### The volume per atom and net spin moment per atom of crystals of space group R-3c

The table lists the volume per atom and net spin moment per atom of 8 crystals of space group R-3c. The values were calculated with PBE in VASP. The mean atomic mass comes from the formula alone, not from the calculations.

```
crystal	volume per atom (Å³)	net moment per atom (μB)	mean atomic mass (u)
CaMn3Si7	14.66	0.567	36
TlFeO3	11.35	0.612	62
Sr2Ni6Au3	17.64	0.237	102
DyAlO3	10.41	1.000	47
NdAlO3	10.78	0.600	44
YFe7Co3	13.61	2.011	60
Sr2Ni6Rh3	16.55	0.318	76
Sr2Fe3Au6	20.41	0.000	139
```

The net spin moment per atom ranges from 0.000 μB for Sr2Fe3Au6 to 2.011 μB for YFe7Co3. The table shows a tendency. The larger the net spin moment per atom, the smaller the volume per atom, in most cases. Compare YFe7Co3 and NdAlO3. The net spin moment per atom is 2.011 μB for YFe7Co3 and 0.600 μB for NdAlO3. The volume per atom is 13.61 Å³ for YFe7Co3 and 10.78 Å³ for NdAlO3. So YFe7Co3 has the larger net spin moment per atom but the larger volume per atom. The table holds 3 crystals that contain strontium. The mean net spin moment per atom is 0.185 μB for these and 0.958 μB for the rest.